Using VASP at the PBE level, we computed the degree of spin polarisation near the Fermi level and formation energy of 6 crystals that contain gold. The table collects these results. No calculation is behind the mean atomic mass. The formula of each crystal determines it.

```
crystal	mean atomic mass (u)	degree of spin polarisation (%)	formation energy (eV/atom)
FeAu4 (R-3m)	169	51.6	0.0838
Mn4Zn3Au (P4/mmm)	77	33.5	0.0567
CuAuO2 (R-3m)	73	11.2	-0.0512
Ni3Au (Fm-3m)	93	66.1	0.1479
Mn2NiAuPb2 (R3m)	130	5.5	0.1691
Ni3Au (Cu3Au type)	93	77.6	0.0795
```

The degree of spin polarisation near the Fermi level ranges from 5.5 % for Mn2NiAuPb2 to 77.6 % for Ni3Au (Cu3Au type). We looked for a link between the mean atomic mass and the degree of spin polarisation near the Fermi level in this table and found none that is clear.